Computed values of mean nearest-neighbour distance, transverse speed of sound and Poisson's ratio in crystals of space group P3m1

The workflow computed mean nearest-neighbour distance, transverse speed of sound and Poisson's ratio for 13 crystals of space group P3m1. It used r2SCAN as the method and the unnamed code as the program. The results are collected in the following table. The chemical formula alone gives the mean atomic mass. It is listed for reference, not as a calculated result.

| crystal | mean nearest-neighbour distance (Å) | transverse speed of sound (km/s) | Poisson's ratio | mean atomic mass (u) |
|---|---|---|---|---|
| Hf2WCN2 | 2.2279 | 3.562 | 0.2420 | 96.8 |
| ZrAl2W3C2 | 2.3012 | 3.368 | 0.2475 | 90.1 |
| GaInAs2 | 2.5060 | 2.529 | 0.2624 | 83.6 |
| Ta3WC2 | 2.1650 | 3.146 | 0.2729 | 125.1 |
| Sr3ZrTiRuO9 | 2.1272 | 4.114 | 0.2762 | 43.1 |
| HfWC | 2.1848 | 2.955 | 0.2790 | 124.8 |
| TiWC | 2.1160 | 3.489 | 0.2818 | 81.2 |
| TiAlCu | 2.6657 | 3.165 | 0.3023 | 46.1 |
| ZrWC | 2.1936 | 3.092 | 0.3024 | 95.7 |
| Cd4TeSe3 | 2.6777 | 1.614 | 0.3626 | 101.8 |
| AgPdSnSb | 2.7504 | 1.642 | 0.3661 | 113.7 |
| NbMoSi | 2.4998 | 2.594 | 0.3728 | 72.3 |
| Hg3TeS2 | 2.6032 | 1.307 | 0.3803 | 132.2 |

The transverse speed of sound ranges from 1.307 km/s for Hg3TeS2 to 4.114 km/s for Sr3ZrTiRuO9. Sorting by transverse speed of sound gives a rough picture of the mean nearest-neighbour distance. Crystals with a higher transverse speed of sound mostly have a smaller mean nearest-neighbour distance.

Compare Hf2WCN2 with Ta3WC2. The transverse speed of sound is 3.562 km/s for Hf2WCN2 and 3.146 km/s for Ta3WC2, so it is higher for Hf2WCN2. The mean nearest-neighbour distance is 2.2279 Å for Hf2WCN2 and 2.1650 Å for Ta3WC2, which is larger for Hf2WCN2. Another exception is ZrAl2W3C2 compared with HfWC. ZrAl2W3C2 has the higher transverse speed of sound, at 3.368 km/s against 2.955 km/s. Its mean nearest-neighbour distance is nonetheless larger, at 2.3012 Å against 2.1848 Å. Going down the group in the series TiWC 3.489 km/s, ZrWC 3.092 km/s, HfWC 2.955 km/s, the transverse speed of sound decreases at every step.